The table lists the c-axis product of resistivity and mean free path, c-axis Drude plasma energy, volume per atom and Fermi velocity of 11 crystals of two elements, calculated with r2SCAN in the unnamed code.

| crystal | c-axis product of resistivity and mean free path (×10⁻¹⁶ Ω m²) | c-axis Drude plasma energy (eV) | volume per atom (Å³) | mean Fermi velocity (×10⁵ m/s) |
|---|---|---|---|---|
| LiPt (WC type) | 33.5 | 3.40 | 13.628 | 9.27 |
| LiHf2 (I4/mmm) | 18.6 | 3.44 | 20.886 | 4.09 |
| Cu2Ru (I4/mmm) | 18.1 | 3.96 | 12.283 | 4.40 |
| NbPt2 (I4/mmm) | 11.6 | 4.82 | 16.236 | 5.06 |
| ZrH (P4_2/mmc) | 8.7 | 5.04 | 13.114 | 3.45 |
| CuPt (WC type) | 13.7 | 5.17 | 13.663 | 7.89 |
| InPd3 (I4/mmm) | 9.5 | 6.45 | 15.986 | 7.24 |
| Ru2Mo (I4/mmm) | 5.3 | 6.84 | 14.267 | 4.41 |
| MoB (WC type) | 4.0 | 7.94 | 11.349 | 4.23 |
| CuAg3 (I4/mmm) | 8.3 | 9.10 | 15.890 | 13.03 |
| AsTe2 (CdI2 type) | 6.5 | 10.03 | 27.998 | 9.88 |

The highest c-axis Drude plasma energy belongs to AsTe2, the lowest to LiPt. Crystals with a larger c-axis product of resistivity and mean free path mostly have a lower c-axis Drude plasma energy. CuAg3 runs against this: its c-axis product of resistivity and mean free path is larger than that of Ru2Mo (8.3 ×10⁻¹⁶ Ω m² against 5.3 ×10⁻¹⁶ Ω m²), but its c-axis Drude plasma energy is higher (9.10 eV against 6.84 eV). The tendency also fails for AsTe2 and MoB. Although the c-axis product of resistivity and mean free path of AsTe2 is larger (6.5 ×10⁻¹⁶ Ω m² against 4.0 ×10⁻¹⁶ Ω m²), its c-axis Drude plasma energy is higher (10.03 eV against 7.94 eV for MoB).